The table below lists the density of states near the Fermi level and density of 19 crystals that contain germanium. All values were calculated with LDA in SIESTA 5.4.2. Calculations like these do not show whether all of these crystals can actually be made, and some of them exist only on paper.

```
crystal      structure  DOS within 0.2 eV of the Fermi level (states/eV per atom)  density (g/cm³)
GeSn4             R-3m                                                      0.060              5.7
Ge9Pb             Imm2                                                      0.061              5.9
Si3Ge2Sn5          R3m                                                      0.086              5.0
Ge3C2             Imm2                                                      0.145              5.8
Cu2GeSe3          Imm2                                                      0.159              5.7
Hf2Si3GeC4         R3m                                                      0.167              7.0
GeSn2C             R3m                                                      0.170              6.1
GeSn3Pb4            P2                                                      0.179              7.3
LiAg2Ge        Heusler                                                      0.231              8.1
NiPdGe2         Pmn2_1                                                      0.265              9.0
LiAuGe        P6_3/mmc                                                      0.268              9.6
GeSn2C2            R3m                                                      0.283              6.7
CoNiSiGe        Pmc2_1                                                      0.340              7.5
GeSn              C2/m                                                      0.433              7.0
TaGeSnC           P3m1                                                      0.470              8.6
CoPdSiGe          P4mm                                                      0.556              8.5
NiIrGe        P6_3/mmc                                                      0.558             13.8
TaNbGe2           R-3m                                                      0.642             10.0
Ir3Mo3SiGe2        P-6                                                      0.897             13.2
```

There is a general tendency for the density of states near the Fermi level and the density to rise together, so a higher density of states near the Fermi level usually comes with a higher density. An exception is GeSn: its density of states near the Fermi level is higher than that of NiPdGe2 (0.433 states/eV per atom against 0.265 states/eV per atom), yet its density is lower (7.0 g/cm³ against 9.0 g/cm³).

GeSn2C2 and GeSn3Pb4 also go against the tendency. Although GeSn2C2 has a higher density of states near the Fermi level than GeSn3Pb4, at 0.283 states/eV per atom versus 0.179 states/eV per atom, the density of GeSn2C2 is lower, with 6.7 g/cm³ against 7.3 g/cm³ for GeSn3Pb4. With 0.556 states/eV per atom and 0.558 states/eV per atom, CoPdSiGe and NiIrGe are very close in density of states near the Fermi level. Their density, however, is 8.5 g/cm³ for CoPdSiGe and 13.8 g/cm³ for NiIrGe. The density ranges from 5.0 g/cm³ for Si3Ge2Sn5 up to 13.8 g/cm³ for NiIrGe.